Calculated defect formation energy and gap between filled and empty levels of point defects in crystals that contain selenium

The data cover 8 point defects in crystals that contain selenium. Their defect formation energy and gap between filled and empty levels were computed in GPAW at the PBEsol level.

| crystal | crystal structure | defect | defect formation energy (eV) | gap between filled and empty levels (eV) |
|---|---|---|---|---|
| WMo2Se6 | – | Mo vacancy (site 1 of 2), sheet, cell of 26 atoms | 5.948 | 0.00 |
| Zn2CdSeS2 | I-4m2 | Cd vacancy, cell of 29 atoms | 3.627 | 0.00 |
| CdPbSe2 | R-3m | Cd vacancy, cell of 27 atoms | 1.789 | 0.00 |
| LiIn2CuSe4 | I-4 | Cu-on-Li antisite, cell of 32 atoms | 1.704 | 0.17 |
| K2Ag2TeSe | P4mm | K interstitial, cell of 25 atoms | 1.629 | 0.00 |
| AlInCu2Se4 | I-4 | Al-on-Cu antisite (site 2 of 2), cell of 32 atoms | 1.323 | 0.00 |
| InSb3Te3Se3 | – | Te-on-Se antisite (site 2 of 3), sheet, cell of 20 atoms | 0.199 | 0.43 |
| In2SeS | – | S-on-Se antisite, sheet, cell of 36 atoms | -0.162 | 1.76 |

The highest defect formation energy in the table belongs to the Mo vacancy in WMo2Se6, at 5.948 eV. The lowest belongs to the S-on-Se antisite in In2SeS, at -0.162 eV. As a rule, a larger gap between filled and empty levels comes with a lower defect formation energy. The trend is clear but not strict. Against the trend, the defect formation energy of the Cu-on-Li antisite in LiIn2CuSe4 is higher than that of the Al-on-Cu antisite in AlInCu2Se4, at 1.704 eV against 1.323 eV. This holds although the gap between filled and empty levels of the Cu-on-Li antisite in LiIn2CuSe4 is larger, at 0.17 eV against 0.00 eV. The mean defect formation energy is 0.766 eV for the 4 crystals that contain indium. It is 3.248 eV for the remaining crystals. The defects carry no charge. Atoms are exchanged with the pure elements in the energy calculation.